### Computed values: formation energy, net spin moment per atom, band gap and lattice parameter c of crystals of space group R3

Each row is one of 10 crystals of space group R3. The formation energy, net spin moment per atom, band gap and lattice parameter c come from calculations with rev-vdW-DF2. The program was VASP.

```
crystal     formation energy (eV/atom)  net moment per atom (μB)  band gap (eV)   c (Å)
Cr2Br3Cl3                        -1.15                     0.750           1.42  17.660
CrCoCl6                          -1.04                     0.375           1.01  16.947
NiSnBr6                          -0.79                     0.250           0.99  18.466
CrCoBr3Cl3                       -0.93                     0.375           0.92  17.452
CuAuReCl6                        -0.52                     0.333           0.22  17.352
MnCrCl6                          -1.17                     0.125           0.00  17.143
CrNiCl6                          -0.96                     0.244           0.00  16.886
CoSnCl6                          -0.93                     0.375           0.00  17.340
VP2S6                            -0.48                     0.111           0.00  18.503
CrSiSnO6                         -2.05                     0.222           0.00  13.174
```

Crystals with a larger band gap tend to have a larger net spin moment per atom as well. The rule is not strict. NiSnBr6 and CoSnCl6 break the pattern. With 0.99 eV against 0.00 eV, NiSnBr6 has the larger band gap. Its net spin moment per atom of 0.250 μB is smaller than the 0.375 μB of CoSnCl6. 3 crystals in the table contain bromine. Their mean net spin moment per atom is 0.458 μB. The rest average 0.255 μB.

A calculation cannot show that a crystal can be made. Some of those listed exist only on paper.